### The band gap, volume per atom and effective hole mass of crystals of space group I-4m2

Calculations with LDA in Quantum ESPRESSO give the band gap, volume per atom and effective hole mass for each of the 11 crystals of space group I-4m2 in the table.

| crystal | band gap (eV) | volume per atom (Å³) | hole mass (mₑ) |
|---|---|---|---|
| Al2GaN3 | 3.187 | 10.54 | 0.621 |
| YScAl2N4 | 0.888 | 10.61 | 0.444 |
| Al3AsP2 | 1.326 | 20.79 | 0.304 |
| Al2InP3 | 1.406 | 21.46 | 0.281 |
| Al3As2P | 1.302 | 21.57 | 0.267 |
| B3AsP2 | 0.990 | 11.99 | 0.265 |
| AlB2As3 | 0.435 | 16.11 | 0.239 |
| Al3Sb2P | 0.806 | 25.34 | 0.212 |
| Ga2InP3 | 1.164 | 21.19 | 0.181 |
| AlGa2As3 | 0.870 | 22.16 | 0.128 |
| AlIn2As2P | 0.600 | 24.70 | 0.108 |

The band gap ranges from 0.435 eV for AlB2As3 to 3.187 eV for Al2GaN3. The effective hole mass mostly follows the band gap: crystals with a larger band gap generally show a larger effective hole mass. Not every pair follows the tendency. Al3As2P has the larger band gap (1.302 eV, compared with 0.888 eV for YScAl2N4), yet its effective hole mass is smaller (0.267 mₑ, compared with 0.444 mₑ). Likewise, the tendency does not hold for AlGa2As3 and AlB2As3. AlGa2As3 has the larger band gap of the two (0.870 eV, while AlB2As3 has 0.435 eV), and yet its effective hole mass (0.128 mₑ) is smaller than that of AlB2As3 (0.239 mₑ). Among the crystals, 3 contain gallium. Their mean band gap is 1.740 eV, while the other crystals have a mean of 0.969 eV.